## Computed band gap and mean nearest-neighbour distance of sheets that contain tin

Calculations with rev-vdW-DF2 in VASP gave band gap and mean nearest-neighbour distance for 7 sheets that contain tin. The table collects the results.

\begin{tabular}{lrrr}
\hline
crystal & form & band gap (eV) & mean nearest-neighbour distance (Å) \\
\hline
SnF4 & 3 layers & 3.3 & 1.969 \\
GeSnO2 & single layer & 1.8 & 2.014 \\
GeSn2Se3S3 & 2 layers & 0.4 & 2.569 \\
HfSn2Se5S & 2 layers & 0.3 & 2.663 \\
ZnSnTeSe & single layer & 0.0 & 2.615 \\
W2Sn2Te7S & single layer & 0.0 & 2.684 \\
Ti2MoSn2Se10 & single layer & 0.0 & 2.576 \\
\hline
\end{tabular}

At 2.684 Å, W2Sn2Te7S has the largest mean nearest-neighbour distance in the table. At the other end stands SnF4, with 1.969 Å. A larger mean nearest-neighbour distance mostly goes with a smaller band gap. This is a tendency, not a strict rule. The tendency fails for HfSn2Se5S and Ti2MoSn2Se10. The mean nearest-neighbour distance is 2.663 Å for HfSn2Se5S and 2.576 Å for Ti2MoSn2Se10. The band gap is 0.3 eV for HfSn2Se5S and 0.0 eV for Ti2MoSn2Se10, so that of HfSn2Se5S is larger.